Calculated mean nearest-neighbour distance, layer spacing and effective hole mass of sheets that contain indium

The table below lists the mean nearest-neighbour distance, layer spacing and effective hole mass of 6 sheets that contain indium, calculated with PBE+D3(BJ) in VASP.

```
crystal         form  mean nearest-neighbour distance (Å)  layer spacing (Å)  hole mass (mₑ)
InBi2SbTe6  2 layers                                 3.02              10.04            0.31
InSbSe3     2 layers                                 2.77               9.28            0.48
InTe        3 layers                                 2.82               8.77            0.88
GaInTe2     2 layers                                 2.65               8.53            1.09
Ga2InSe2S   2 layers                                 2.44               8.05            4.21
GaInS2      4 layers                                 2.44               7.88            3.56
```

- InBi2SbTe6 shows the largest layer spacing, 10.04 Å, whereas GaInS2 shows the smallest, 7.88 Å.
- A larger effective hole mass generally goes together with a smaller layer spacing in this table.
- Ga2InSe2S and GaInS2 run against this tendency. Ga2InSe2S has the larger effective hole mass of the two (4.21 mₑ against 3.56 mₑ), yet its layer spacing is larger (8.05 Å against 7.88 Å).
- Taking the 3 crystals that contain gallium as a group gives a mean layer spacing of 8.15 Å, compared with 9.36 Å for the rest of the table.